The table below covers 17 crystals that contain arsenic. The mean nearest-neighbour distance, elastic constant C33, longitudinal speed of sound and shear modulus in it were calculated with PET-MAD-S 1.6, using UPET 0.3.1.

```
crystal	mean nearest-neighbour distance (Å)	C33 (GPa)	longitudinal speed of sound (km/s)	shear modulus (GPa)
NaSr2AsI2 (P-6m2)	3.1862	56.4	3.05	9.46
LuCdCuAs2 (P3m1)	2.5995	108.7	3.59	25.02
In5SbAsP3 (R3m)	2.5944	108.2	4.24	26.02
BeInAs (P6_3/mmc)	2.5798	29.7	3.39	16.24
MoSiAs (P4/nmm)	2.5472	309.5	6.42	104.42
AlGaIn4As6 (P3m1)	2.5464	125.0	4.34	29.57
ZnSnAs2 (I-42d)	2.5041	87.2	4.30	32.68
GaTlAsP (R3m)	2.4990	120.8	3.93	28.58
Al2Ga2SbAs3 (P3m1)	2.4828	138.5	4.94	37.04
AlGa4As5 (R3m)	2.4551	133.9	4.89	40.37
CuGeAsTe (R3m)	2.4516	111.3	4.01	24.32
Al4As3P (P-4m2)	2.4316	107.3	6.10	41.57
Ga2AsP (P-4m2)	2.3955	110.6	5.21	44.55
Al7AsP6 (R3m)	2.3752	159.3	7.39	46.24
Cu3AsS4 (I-42m)	2.2722	105.2	5.23	32.55
Al2BAs2P (I-4m2)	2.2686	158.7	6.74	57.83
GaBSbAs (R3m)	2.2198	191.5	5.29	58.25
```

There's a tendency here. Where the longitudinal speed of sound is higher, the shear modulus is usually higher as well. Against the trend, Cu3AsS4 has a higher longitudinal speed of sound than AlGa4As5, 5.23 km/s against 4.89 km/s, and a shear modulus that is lower, 32.55 GPa against 40.37 GPa. Among these crystals, MoSiAs has the highest shear modulus, 104.42 GPa, while NaSr2AsI2 has the lowest, 9.46 GPa.